# Table of band gaps for crystals that contain germanium

I calculated the band gaps of 7 crystals that contain germanium with LDA, using GPAW 26.7.0 with local orbitals, and the table lists the results. The structures used here had been relaxed beforehand with r2SCAN, not with the method of the calculations themselves. I did not calculate the mean atomic mass: it follows from the formula alone.

```
crystal    structure  mean atomic mass (u)  band gap (eV)
TiSi2GeO8       P3m1                 25.39           4.24
HfSi2GeO8       P3m1                 36.27           4.29
CdCo2Ge      Heusler                 75.73           0.00
GeSeS         P4/mbm                 61.22           0.00
WSi2GeO8        P3m1                 36.72           2.50
ZrSi2GeO8       P3m1                 29.00           4.25
GeO2          P6_222                 34.88           3.13
```

In the series TiSi2GeO8 4.24 eV, ZrSi2GeO8 4.25 eV, HfSi2GeO8 4.29 eV a single element is replaced by the next one down its group each time, and each replacement raises the band gap. Where one crystal has a larger band gap than another, its mean atomic mass is usually lower. HfSi2GeO8 has a larger band gap than TiSi2GeO8 (4.29 eV against 4.24 eV), yet its mean atomic mass is higher: 36.27 u against 25.39 u. Band gaps calculated with LDA are usually smaller than measured ones.